Computed mean nearest-neighbour distance and density of crystals of space group Amm2

For 11 crystals of space group Amm2, the table gives the mean nearest-neighbour distance and density that SIESTA yields at the WC level.

| crystal | mean nearest-neighbour distance (Å) | density (g/cm³) |
|---|---|---|
| AlGa7Au4 | 2.6363 | 9.5 |
| KLaHf2O6 | 2.1911 | 7.7 |
| BaZr2SnO6 | 2.1443 | 6.1 |
| BaTiO3 | 2.0791 | 6.1 |
| KYHf2Te6 | 2.9135 | 5.9 |
| KLaZr2O6 | 2.1969 | 5.4 |
| KLaTi2O6 | 2.0941 | 5.2 |
| AlIn3Sb3P | 2.6244 | 5.1 |
| K2CuAuO4 | 2.0728 | 4.5 |
| HfTi3S7O | 2.2452 | 4.1 |
| Al3InP4 | 2.3980 | 3.0 |

Across the table, the mean nearest-neighbour distance gives no clear guide to the density. The density ranges from 3.0 g/cm³ for Al3InP4 to 9.5 g/cm³ for AlGa7Au4. A mean nearest-neighbour distance of 2.6363 Å for AlGa7Au4 and 2.6244 Å for AlIn3Sb3P puts the two close together, but the density sets them apart: 9.5 g/cm³ against 5.1 g/cm³.